**A table of formation energy, minimum direct gap and effective electron mass for crystals that contain silver**

This table lists the formation energy, minimum direct gap and effective electron mass of 9 crystals that contain silver. The values were calculated with r2SCAN in the unnamed plane-wave code.

| crystal | structure | formation energy (eV/atom) | minimum direct gap (eV) | electron mass (mₑ) |
|---|---|---|---|---|
| Cs2YAgF6 | Fm-3m | -3.225 | 4.1 | 0.535 |
| Cs2InAgF6 | Fm-3m | -2.643 | 2.8 | 0.448 |
| ScAgO2 | R-3m | -2.508 | 3.3 | 0.596 |
| KAg2Cl3 | Immm | -1.148 | 2.3 | 0.353 |
| CuAgBr2 | P3m1 | -0.456 | 0.7 | 0.195 |
| BeAg2SnSe4 | I-4 | -0.454 | 0.9 | 0.123 |
| AlAgTe2 | I-42d | -0.440 | 1.7 | 0.140 |
| Ag2SiSe3 | Cmc2_1 | -0.320 | 1.2 | 0.148 |
| Ag3P | ReO3 type | 0.217 | 1.4 | 0.290 |

The effective electron mass and the minimum direct gap seem to rise together. There may be exceptions to this. The trend does not hold for CuAgBr2 and AlAgTe2. CuAgBr2 has an effective electron mass of 0.195 mₑ, while AlAgTe2 has 0.140 mₑ. However, CuAgBr2 has a minimum direct gap of 0.7 eV, which is smaller than the 1.7 eV of AlAgTe2. Among these crystals, the effective electron mass is largest for ScAgO2, with 0.596 mₑ. It is smallest for BeAg2SnSe4, with 0.123 mₑ.